**Density and mean nearest-neighbour distance of crystals that contain silver**

Here are 10 crystals that contain silver. Their density and mean nearest-neighbour distance were calculated with rMS-RPBEl in VASP. Mean atomic mass comes straight from the formula, not from the calculations.

```
crystal        structure  density (g/cm³)  mean atomic mass (u)  mean nearest-neighbour distance (Å)
Ag3Pt             I4/mmm           13.040                 129.7                                2.847
Ag3Pt         Cu3Au type           13.054                 129.7                                2.857
Ag3Pd         Cu3Au type           10.777                 107.5                                2.861
In3AgAs2Se2        P-4m2            5.440                  95.0                                2.659
CuAg2             I4/mcm            9.791                  93.1                                2.575
Cu2Ag        cubic Laves            9.586                  78.3                                2.572
TiAlAg2           P4/mmm            7.224                  72.6                                2.764
Al2Ag2SeS3            C2            4.105                  55.6                                2.369
AlAgS2             I-42d            3.808                  49.7                                2.352
AgBS2              I-42d            4.650                  45.7                                2.108
```

- The density ranges from 3.808 g/cm³ for AlAgS2 to 13.054 g/cm³ for Ag3Pt (Cu3Au type).
- Crystals with a higher mean atomic mass mostly have a higher density too.
- In3AgAs2Se2 breaks the pattern relative to Cu2Ag, with a higher mean atomic mass (95.0 u vs 78.3 u) but a lower density (5.440 g/cm³ vs 9.586 g/cm³).
- In3AgAs2Se2 is less dense than Cu2Ag even though its atoms are heavier, because they take up more room: 29.00 Å³ per atom against 13.57 Å³. Density is mean atomic mass over volume per atom, so the larger volume outweighs the extra mass.